Each of the 12 films that contain nitrogen in the table was calculated with LDA using Quantum ESPRESSO, and the columns give their surface energy, mean nearest-neighbour distance and electron affinity.

```
crystal          crystal structure    film  surface energy (J/m²)  mean nearest-neighbour distance (Å)  electron affinity (eV)
Sc2AlIn3N6(010)               C2/m  14.3 Å                    2.1                                2.122                   3.643
Sc2AlN3(001)                  Cmcm   8.7 Å                    1.3                                2.064                   3.333
GaInAsN(11-20)                 R3m   5.6 Å                    0.9                                2.058                   4.963
ScGaN2(11-20)                 R-3m   7.7 Å                    2.6                                2.048                   3.452
InN(11-20)                wurtzite   3.5 Å                    1.4                                2.026                   4.704
YSc2AlN4(11-20)                R3m   4.7 Å                    2.7                                1.985                   2.666
TaNO(001)                   P2_1/c   5.1 Å                    2.0                                1.929                   5.299
Ga3AlN4(010)                    Cm   6.3 Å                    2.2                                1.837                   3.968
Ge3N4(0001)                 P6_3/m   7.7 Å                    2.4                                1.784                   5.331
Si2GeN4(010)                P2_1/m   4.4 Å                    3.0                                1.687                   5.450
B2PN(11-20)                    R3m   7.2 Å                    0.9                                1.620                   5.100
P3N5(100)                     Imm2   5.2 Å                    2.4                                1.568                   5.224
```

Of the crystals listed, Si2GeN4(010) has the largest electron affinity, 5.450 eV, and YSc2AlN4(11-20) the smallest, 2.666 eV. On the whole, the electron affinity is smaller where the mean nearest-neighbour distance is larger. Sc2AlIn3N6(010) and YSc2AlN4(11-20) show that the rule can fail. The mean nearest-neighbour distance is larger for Sc2AlIn3N6(010) (2.122 Å) than for YSc2AlN4(11-20) (1.985 Å), whereas the electron affinity is larger for Sc2AlIn3N6(010) (3.643 eV) than for YSc2AlN4(11-20) (2.666 eV).